# Crystals of space group P4/mmm: density and mean nearest-neighbour distance

We calculated density and mean nearest-neighbour distance for 9 crystals of space group P4/mmm with r2SCAN, using VASP, and put the results in the table below. Just to be clear, the mean atomic mass comes from the formula, not from the calculations.

| crystal | mean atomic mass (u) | density (g/cm³) | mean nearest-neighbour distance (Å) |
|---|---|---|---|
| SrMg2Pb | 86 | 4.7 | 3.31 |
| Ca2SnPI3 | 87 | 4.2 | 3.09 |
| Cd7Si | 102 | 8.0 | 3.09 |
| MgCdTe2 | 98 | 5.9 | 3.01 |
| Ta3Si5 | 85 | 9.5 | 2.72 |
| Ti2TaAlRu4 | 88 | 10.1 | 2.66 |
| Ru2SiGe | 76 | 9.6 | 2.55 |
| Ba2NbAlO6 | 49 | 6.3 | 2.13 |
| Cr2FeRuN | 55 | 8.6 | 2.02 |

Of all the crystals listed, SrMg2Pb comes out with the largest mean nearest-neighbour distance, 3.31 Å, while Cr2FeRuN has the smallest, 2.02 Å. In most cases, a crystal with a larger mean nearest-neighbour distance also has a higher mean atomic mass. One exception is SrMg2Pb against MgCdTe2: SrMg2Pb has the larger mean nearest-neighbour distance (3.31 Å versus 3.01 Å), but its mean atomic mass is lower, 86 u versus 98 u.